Calculated values (PBE, VASP) of the density, mean nearest-neighbour distance and net spin moment per atom for 11 crystals of space group P2/m follow. The formula alone determines the mean atomic mass given in the table.

| crystal | mean atomic mass (u) | density (g/cm³) | mean nearest-neighbour distance (Å) | net moment per atom (μB) |
|---|---|---|---|---|
| MnFe2Pd3 | 81 | 9.453 | 2.6265 | 1.8 |
| IrMoTe2Se2 | 117 | 8.595 | 2.5998 | 0.2 |
| Sc4FeCo3Rh4 | 69 | 7.501 | 2.5892 | 0.4 |
| Co4Ni8PdPt | 72 | 10.166 | 2.4809 | 0.9 |
| ZnFe6Sn | 65 | 8.040 | 2.4801 | 1.8 |
| ZnFe6Si | 54 | 7.543 | 2.4388 | 1.7 |
| Cr2CuS4 | 42 | 4.223 | 2.3892 | 0.7 |
| Nb3VO8 | 38 | 5.450 | 1.9931 | 0.2 |
| LiFe2AgO4 | 36 | 4.925 | 1.9746 | 1.2 |
| Ti3VO8 | 27 | 4.232 | 1.9464 | 0.1 |
| Li4MnCuO4 | 21 | 3.546 | 1.9434 | 0.4 |

On the whole, sorting by mean atomic mass also sorts by mean nearest-neighbour distance, with some departures. IrMoTe2Se2 and MnFe2Pd3 do not fit. The mean atomic mass is higher for IrMoTe2Se2 (117 u against 81 u), while the mean nearest-neighbour distance of IrMoTe2Se2 is smaller (2.5998 Å against 2.6265 Å). Mean nearest-neighbour distance ranges from 1.9434 Å for Li4MnCuO4 to 2.6265 Å for MnFe2Pd3.